## Table of electron affinity, ionisation energy and band gap for a set of films with (010) faces

The table below lists the electron affinity, ionisation energy and band gap of 12 films with (010) faces, as calculated with AM05 in SIESTA. The geometries were not relaxed in the present calculations. They had been relaxed earlier with PBEsol.

| crystal | crystal structure | film | electron affinity (eV) | ionisation energy (eV) | band gap (eV) |
|---|---|---|---|---|---|
| Ba2TaBiO6(010) | C2/m | 9.0 Å | 3.110 | 4.1 | 1.0 |
| Ge2PNO(010) | Cc | 6.2 Å | 4.112 | 5.4 | 1.3 |
| In3SbP2(010) | Imm2 | 19.4 Å | 3.976 | 4.5 | 0.5 |
| MgSiN2(010) | Pna2_1 | 12.9 Å | 2.163 | 5.3 | 3.2 |
| SiSn(010) | Cm | 6.3 Å, H-capped | 3.225 | 4.5 | 1.3 |
| YTaO4(010) | P2/c | 5.4 Å | 2.807 | 7.4 | 4.6 |
| MgSnO2(010) | P2_1/m | 5.3 Å | 2.733 | 4.2 | 1.5 |
| TaNbO5(010) | Cm | 9.6 Å | 3.937 | 5.9 | 2.0 |
| GaInS3(010) | Cc | 10.0 Å | 4.823 | 5.4 | 0.6 |
| HfSnS4(010) | Pc | 12.6 Å | 5.326 | 6.0 | 0.7 |
| SiGeAs2O(010) | Cc | 12.7 Å | 4.206 | 5.1 | 0.9 |
| TaAlO4(010) | Pbcn | 16.9 Å | 3.745 | 6.9 | 3.1 |

The largest electron affinity in the table belongs to HfSnS4(010) (5.326 eV), the smallest to MgSiN2(010) (2.163 eV). In general, the larger the band gap, the smaller the electron affinity, with some exceptions. This does not hold for TaNbO5(010) and Ba2TaBiO6(010). The band gap is 2.0 eV for TaNbO5(010) and 1.0 eV for Ba2TaBiO6(010), while the electron affinity is 3.937 eV and 3.110 eV, so the electron affinity of TaNbO5(010) is larger. A similar departure is observed when HfSnS4(010) is compared with In3SbP2(010). The band gap is larger for HfSnS4(010) (0.7 eV) than for In3SbP2(010) (0.5 eV), whereas the electron affinity of HfSnS4(010) (5.326 eV) is larger than that of In3SbP2(010) (3.976 eV).